# Change in volume per atom, maximum gap near the Fermi level and distance to the site's neighbours of point defects in crystals that contain cadmium

For 11 point defects in crystals that contain cadmium we calculated the change in volume per atom, maximum gap near the Fermi level and distance to the site's neighbours with PBEsol, using CP2K. The results are collected in the table below.

```
crystal    crystal structure                      defect  change in volume (%)  max. gap near the Fermi level (eV)  mean distance to neighbours (Å)
CdHg4Te5               I-4m2  Bi-doped, cell of 30 atoms                  2.55                                0.21                             3.07
Cd2SnO4                 Imma  Sb-doped, cell of 28 atoms                  2.28                                0.58                             2.22
Al2CdS4                  I-4                      10% Si                  1.55                                2.59                             2.16
Zn2CdSe3                P3m1  In-doped, cell of 24 atoms                  1.45                                0.50                             2.67
CdS              zinc blende  Sc-doped, cell of 32 atoms                  0.80                                1.10                             2.46
CdHgPI                  Pmm2                    12.5% Al                 -0.27                                0.84                             2.35
Cd4Te3Se               P-43m   P-doped, cell of 32 atoms                 -1.09                                0.48                             2.51
ZnCdTe2                 P3m1                    5.56% As                 -1.52                                0.64                             2.47
Sc2CdS4               spinel  Zn-doped, cell of 28 atoms                 -2.06                                0.69                             2.37
Y2CdP2Br2                R3m                      25% Se                 -2.43                                0.22                             2.84
CdTe                wurtzite                    12.5% Ge                 -2.64                                0.26                             2.65
```

- The distance to the site's neighbours broadly decreases as the maximum gap near the Fermi level increases across the table.
- The comparison of Sc-doped CdS with Sb-doped Cd2SnO4 runs counter to this trend. Although Sc-doped CdS has the larger maximum gap near the Fermi level of the two (1.10 eV against 0.58 eV), its distance to the site's neighbours is larger (2.46 Å against 2.22 Å).
- Values of the maximum gap near the Fermi level range from 0.21 eV for Bi-doped CdHg4Te5 to 2.59 eV for Al2CdS4 with 10% Si.
- The 3 crystals that contain sulfur have a mean maximum gap near the Fermi level of 1.46 eV, compared with 0.47 eV for the remainder.